# Crystals of space group P-6m2: calculated elastic constant C33, maximum zone-centre phonon frequency without LO shift and elastic constant C12

Calculations with MACE-MPA-0 in MACE provide the elastic constant C33, maximum zone-centre phonon frequency without LO shift and elastic constant C12 of the 11 crystals of space group P-6m2 compiled below.

| crystal | C33 (GPa) | max. phonon at Γ, no LO shift (cm⁻¹) | C12 (GPa) |
|---|---|---|---|
| TaNb4C2N3 | 637.07 | 572.7 | 253.87 |
| PtIr9 | 499.58 | 175.3 | 275.37 |
| TaV2N3 | 482.99 | 421.6 | 176.79 |
| HfTa6SiC4 | 381.14 | 586.3 | 198.92 |
| HfTaWC | 269.92 | 473.7 | 267.99 |
| LiCo6B4 | 263.02 | 566.6 | 162.96 |
| YAgO2 | 231.28 | 396.1 | 96.85 |
| MgHfIn2O6 | 192.20 | 614.5 | 182.79 |
| Hf4ZnPbC2 | 187.93 | 439.0 | 102.34 |
| CaZnO2 | 168.36 | 484.1 | 103.21 |
| In2CO | 146.25 | 309.8 | 94.54 |

The lowest elastic constant C33 in the table is that of In2CO (146.25 GPa), and the highest elastic constant C33 is that of TaNb4C2N3 (637.07 GPa). Crystals with a higher elastic constant C33 tend to have a higher elastic constant C12.

The tendency does not hold for TaV2N3 relative to HfTaWC: with 482.99 GPa against 269.92 GPa, TaV2N3 has the higher elastic constant C33, but its elastic constant C12 of 176.79 GPa is lower than that of HfTaWC, 267.99 GPa. A mean elastic constant C33 of 184.52 GPa is found for the 4 crystals that contain oxygen, against 388.81 GPa for the rest.